**Degree of spin polarisation near the Fermi level and Fermi velocity of crystals with the Heusler structure that contain nickel**

The following table brings together 9 crystals with the Heusler structure that contain nickel, with degree of spin polarisation near the Fermi level and Fermi velocity for each, as calculated with PBEsol in the program FLEUR.

```
crystal  degree of spin polarisation (%)  mean Fermi velocity (×10⁵ m/s)
MnInNi2                             32.6                             4.7
MnNi2Sb                             10.1                             4.6
MnNi2Hg                             39.5                             4.2
MnGaNi2                             31.3                             4.2
MnNi2Si                             30.2                             3.9
Co2NiGe                             56.3                             2.3
Co2NiSn                             63.8                             2.2
CoNi2Sn                             62.1                             2.0
FeCoNi2                             81.6                             1.9
```

At one end of the range stands FeCoNi2, whose degree of spin polarisation near the Fermi level of 81.6 % is the highest here. At the other end is MnNi2Sb, with 10.1 %. As a rule, crystals with a higher degree of spin polarisation near the Fermi level here have a lower Fermi velocity, though the pattern is not without exceptions. MnInNi2 and MnNi2Si go against the tendency: MnInNi2 has the higher degree of spin polarisation near the Fermi level of the two (32.6 % against 30.2 %), while its Fermi velocity is higher (4.7 ×10⁵ m/s against 3.9 ×10⁵ m/s). A mean degree of spin polarisation near the Fermi level of 28.7 % for the 5 crystals that contain manganese stands against 66.0 % for all the others.